## Maximum atomic spin moment, Fermi velocity and degree of spin polarisation near the Fermi level of crystals that contain nickel

For 17 crystals that contain nickel, the maximum atomic spin moment, Fermi velocity and degree of spin polarisation near the Fermi level were calculated with PBEsol in SIESTA, and the results are collected in the table. The geometries come from an earlier relaxation with PBE.

```
crystal   structure  max. spin moment of an atom (μB)  mean Fermi velocity (×10⁵ m/s)  degree of spin polarisation (%)
GaNi2Ru     Heusler                              0.70                           1.562                               45
Fe2NiRu      P4/mmm                              2.86                           1.845                               27
MnFeNi         I4mm                              2.33                           2.307                               46
CoNiCu2        Cmmm                              1.64                           2.315                               68
NiPd         P4/nmm                              0.78                           2.468                               69
CoNiCu2        P2/m                              1.68                           2.488                               66
MnNi2Pt        C2/m                              3.36                           2.520                               50
Co2NiCu        Pmm2                              1.68                           2.524                               71
CoNi2Pt        C2/m                              1.74                           2.527                               73
FeNi2Pt        P3m1                              2.77                           2.529                               69
AlFeNiPt      F-43m                              2.93                           2.774                               58
Ni2PdPt        R-3m                              0.80                           2.797                               75
CoNi2Cu         R3m                              1.64                           2.830                               67
CoNi2Pt         R3m                              1.80                           2.877                               73
NiAu           R-3m                              0.48                           2.897                               69
NiO       rock salt                              1.32                           3.061                                7
Fe2Ni        I4/mmm                              2.59                           3.594                               45
```

Knowing the maximum atomic spin moment of a crystal in this table says little about its degree of spin polarisation near the Fermi level. Among these crystals, the maximum atomic spin moment is largest for MnNi2Pt and smallest for NiAu, at 3.36 μB and 0.48 μB respectively.